Listed are 18 films that contain silicon and their mean nearest-neighbour distance and surface energy. The calculations used PET-OMat-S and were carried out in UPET.

| crystal | crystal structure | film | mean nearest-neighbour distance (Å) | surface energy (J/m²) |
|---|---|---|---|---|
| YCoIrSi2(100) | I-4m2 | 6.0 Å | 2.44 | 1.999 |
| NbSiC2(11-20) | R3m | 4.8 Å | 1.90 | 1.775 |
| ZrTiSi2(010) | Pmc2_1 | 15.4 Å | 2.53 | 2.139 |
| Si2GeSnC2(11-20) | P3m1 | 7.1 Å | 1.98 | 0.853 |
| W2MoSi6(100) | Fmmm | 9.1 Å | 2.54 | 2.033 |
| RuSi(110) | CsCl type | 6.2 Å | 2.51 | 1.601 |
| SiGeC(11-20) | P3m1 | 6.6 Å | 1.96 | 0.973 |
| VRuSi(110) | half-Heusler | 8.0 Å | 2.41 | 1.767 |
| SiO2(0001) | P3_121 | 10.9 Å | 1.60 | 2.234 |
| TiTaSi2(100) | Immm | 5.3 Å | 2.58 | 1.907 |
| NiRuSi2(001) | P2_1 | 4.6 Å | 2.36 | 1.802 |
| CaSiGe(11-20) | R3m | 9.8 Å | 2.61 | 0.861 |
| NiSi2(110) | fluorite | 17.3 Å | 2.32 | 1.095 |
| Si2GeC(010) | Cm | 6.9 Å | 2.00 | 0.763 |
| MoSiC2(11-20) | R3m | 4.7 Å | 1.87 | 1.870 |
| ZnSiSb2(11-20) | R3m | 6.4 Å | 2.59 | 0.337 |
| HfCoNiSi2(100) | I-4m2 | 3.7 Å | 2.26 | 2.062 |
| ZrTiSi3Ge(100) | C2 | 10.9 Å | 2.56 | 1.438 |

At one end of the mean nearest-neighbour distance column stands CaSiGe(11-20) with 2.61 Å. At the other end stands SiO2(0001) with 1.60 Å. The mean nearest-neighbour distance and the surface energy show no clear relation in this table. With 2.58 Å and 2.59 Å, TiTaSi2(100) and ZnSiSb2(11-20) have almost equal mean nearest-neighbour distances. Their surface energies, 1.907 J/m² and 0.337 J/m², are clearly apart.